### Table of lattice parameter a and band gap for crystals with the half-Heusler structure

Below are optB88-vdW values of lattice parameter a and band gap for 11 crystals with the half-Heusler structure, all calculated with VASP.

| crystal | a (Å) | band gap (eV) |
|---|---|---|
| HfPtSi | 6.103 | 1.27 |
| HfAlCu | 5.985 | 0.00 |
| TiPtSi | 5.901 | 0.90 |
| LiSnBi | 7.290 | 0.00 |
| ZrPtSi | 6.139 | 1.33 |
| HfAlAu | 6.270 | 0.68 |
| NbNiSi | 5.673 | 0.00 |
| TiCoSb | 5.887 | 1.04 |
| TaNiSi | 5.670 | 0.00 |
| LiMgBi | 6.813 | 0.51 |
| HfAlPd | 6.195 | 0.00 |

Here the band gap does not rise or fall monotonically along the group: TiPtSi 0.90 eV, ZrPtSi 1.33 eV, HfPtSi 1.27 eV. Within these crystals, the band gap gives little guide to the lattice parameter a. A mean band gap of 1.17 eV holds for the 3 crystals that contain platinum, compared with 0.28 eV for the remaining ones.